Crystals of space group Pnma: formation energy, mean nearest-neighbour distance and minimum direct gap

This table gives 10 crystals of space group Pnma with their formation energy, mean nearest-neighbour distance and minimum direct gap, calculated in VASP 6.6.1 with r2SCAN.

```
crystal  formation energy (eV/atom)  mean nearest-neighbour distance (Å)  minimum direct gap (eV)
MgTiO3                       -3.212                                 1.97                     2.88
SrGaBO4                      -2.703                                 1.67                     4.42
BaBr2                        -2.672                                 3.29                     4.80
CsBaI3                       -2.119                                 3.54                     4.18
Ba2CdS3                      -1.914                                 2.76                     2.64
CsI3                         -1.137                                 3.16                     2.19
TlPbI3                       -0.908                                 3.28                     2.83
Ca2Pb                        -0.719                                 3.23                     0.31
AlSiP3                       -0.379                                 2.25                     1.54
CuAgS                        -0.189                                 2.32                     0.69
```

Of all entries, CuAgS has the highest formation energy, -0.189 eV/atom, and MgTiO3 the lowest formation energy, -3.212 eV/atom. A higher formation energy generally goes with a smaller minimum direct gap here, though not in every case.

Compare BaBr2 and MgTiO3. BaBr2 has a higher formation energy (-2.672 eV/atom vs -3.212 eV/atom), but its minimum direct gap is larger: 4.80 eV vs 2.88 eV. Mean formation energy: -2.235 eV/atom for the 3 crystals that contain barium, -1.321 eV/atom for the others.